The table lists 12 nitrogen vacancies with their density of states near the Fermi level, outward shift of the neighbours and maximum shift of a host atom. All values were calculated with r2SCAN in the unnamed plane-wave code.

```
crystal    crystal structure                                                                                         defect  DOS within 0.4 eV of the Fermi level (states/eV per atom)  mean outward shift of neighbours (Å)  max. shift of a host atom (Å)
WN                  wurtzite                                                                    N vacancy, cell of 35 atoms                                                      0.634                                 -0.10                            0.2
WMoN2                   P3m1                                             N vacancy (next to 3 Mo and 1 W), cell of 35 atoms                                                      0.638                                 -0.10                            0.1
Ta2CN                   P3m1                                                                    N vacancy, cell of 35 atoms                                                      0.385                                 -0.08                            0.3
WMo3N4                 P-3m1                                             N vacancy (next to 3 Mo and 3 W), cell of 31 atoms                                                      0.387                                 -0.02                            0.1
MoN                 P6_3/mmc                                                                    N vacancy, cell of 31 atoms                                                      0.412                                 -0.01                            0.1
HfTaNb4N6               Amm2                                      N vacancy (next to 1 Hf, 3 Nb and 2 Ta), cell of 23 atoms                                                      0.285                                  0.01                            0.0
TiTaNb2N4               P3m1  N vacancy (next to 3 Ta and 3 Ti), +1.5% biaxial strain in the (0001) plane, cell of 31 atoms                                                      0.338                                  0.01                            0.1
TaWMo2N4               P-6m2                                            N vacancy (next to 3 Mo and 3 Ta), cell of 31 atoms                                                      0.365                                  0.01                            0.1
Hf2Ti3N5              I4/mmm                                            N vacancy (next to 1 Hf and 5 Ti), cell of 49 atoms                                                      0.376                                  0.08                            0.1
Ti2CN                   R-3m                                                                    N vacancy, cell of 27 atoms                                                      0.291                                  0.08                            0.1
Zr4C3N                 Pm-3m                                                                    N vacancy, cell of 31 atoms                                                      0.221                                  0.09                            0.1
YSc4N5                I4/mmm                                             N vacancy (next to 5 Sc and 1 Y), cell of 49 atoms                                                      0.103                                  0.09                            0.1
```

Compare the outward shift of the neighbours with the density of states near the Fermi level. In most cases the crystal whose outward shift of the neighbours is larger has the lower density of states near the Fermi level. The N vacancy in Hf2Ti3N5 is an exception. Its outward shift of the neighbours is larger than that of the N vacancy in HfTaNb4N6 (0.08 Å against 0.01 Å). Yet its density of states near the Fermi level is higher: 0.376 states/eV per atom against 0.285 states/eV per atom.